The elastic constant C13, c-axis product of resistivity and mean free path and Drude plasma energy given here for 6 crystals of space group I4/mmm that contain tungsten were obtained by calculation, using PBEsol as implemented in VASP 6.6.1.

```
crystal  C13 (GPa)  c-axis product of resistivity and mean free path (×10⁻¹⁶ Ω m²)  Drude plasma energy (eV)
WMo2         187.1                                                           6.442                     8.160
Nb2W3        171.2                                                           9.365                     7.315
NbW2         179.8                                                          10.280                     7.135
TiW2         168.2                                                          11.848                     6.436
Al3W2        118.0                                                          14.356                     4.520
Al4CuW        63.4                                                          18.286                     4.410
```

- The highest elastic constant C13 in the table belongs to WMo2, at 187.1 GPa. The lowest belongs to Al4CuW, at 63.4 GPa.
- In most cases, a crystal whose elastic constant C13 is higher also has a Drude plasma energy that is higher, although there are exceptions.
- Not every pair follows the trend. NbW2, whose elastic constant C13 is higher than that of Nb2W3 (179.8 GPa versus 171.2 GPa), has a Drude plasma energy of 7.135 eV, which is lower than the 7.315 eV found for Nb2W3.